**Calculated entropy at 298 K and formation energy of crystals of space group R-3m that contain boron**

For 7 crystals of space group R-3m that contain boron we computed the entropy at 298 K and formation energy at the PBEsol level in Quantum ESPRESSO. The results are given in the following table.

```
crystal,entropy at 298 K (J/(K·mol of atoms)),formation energy (eV/atom)
TiMo2B6,13.7,-0.63
TiV2B6,9.8,-0.90
Ti2TaB6,10.8,-1.03
TiNb2B6,11.3,-0.92
ZrV2B6,11.6,-0.79
TiTa2B6,12.9,-0.88
TaAl2B6,13.4,-0.25
```

Of all the crystals listed, TaAl2B6 has the highest formation energy at −0.25 eV/atom, while Ti2TaB6 has the lowest at −1.03 eV/atom. Broadly speaking, the crystals whose entropy at 298 K is higher are also the ones whose formation energy is higher.

The trend does not hold for TiMo2B6 and TaAl2B6. The entropy at 298 K is 13.7 J/(K·mol of atoms) for TiMo2B6 and 13.4 J/(K·mol of atoms) for TaAl2B6, while the formation energy is −0.63 eV/atom for TiMo2B6, which is lower than the −0.25 eV/atom of TaAl2B6. Across the series TiV2B6 −0.90 eV/atom, TiNb2B6 −0.92 eV/atom, TiTa2B6 −0.88 eV/atom, where a single element moves down its group, the formation energy changes direction along the way.